All entries in the table below, the elastic constant C11, elastic constant C33 and bulk modulus of 15 crystals that contain bismuth, are results of calculations with MACE-MPA-0+D3(BJ) performed in MACE 0.3.16.

```
crystal,structure,C11 (GPa),C33 (GPa),bulk modulus (GPa)
Bi2Te2Se,R3m,68,38.61,34.48
InBi3S6,R3m,75,43.66,35.85
Ba6Na2TaBiO12,R-3,137,147.22,81.67
Bi4Sb2Se3,P-3m1,73,41.59,40.51
Bi3SbSe6,R-3m,72,39.94,36.66
LaGaBi2O6,R3,196,102.20,107.11
BiSb5Se6,P3m1,73,49.77,41.86
BiSbTeSe2,R3m,69,43.41,37.11
Cu2Bi2SeSO2,P4mm,156,109.27,91.89
KBiS2,R-3m,78,55.49,39.90
Bi4P2Se3,P-3m1,73,51.94,44.82
LiBiO3,R-3c,192,158.68,113.54
AlGaBi2O6,R-3,258,252.70,132.09
ZrPbBi2O6,R3,142,65.85,75.39
BiSbSe3,R3m,71,39.03,35.76
```

Of the crystals in the table, AlGaBi2O6 has the highest bulk modulus, at 132.09 GPa, and Bi2Te2Se the lowest, at 34.48 GPa. Crystals with a higher bulk modulus mostly show a higher elastic constant C33 too, even if a few do not follow this pattern. A counterexample is provided by Bi4Sb2Se3 and InBi3S6. With a bulk modulus of 40.51 GPa, Bi4Sb2Se3 lies above InBi3S6 at 35.85 GPa, but its elastic constant C33, at 41.59 GPa, is lower than the 43.66 GPa found for InBi3S6.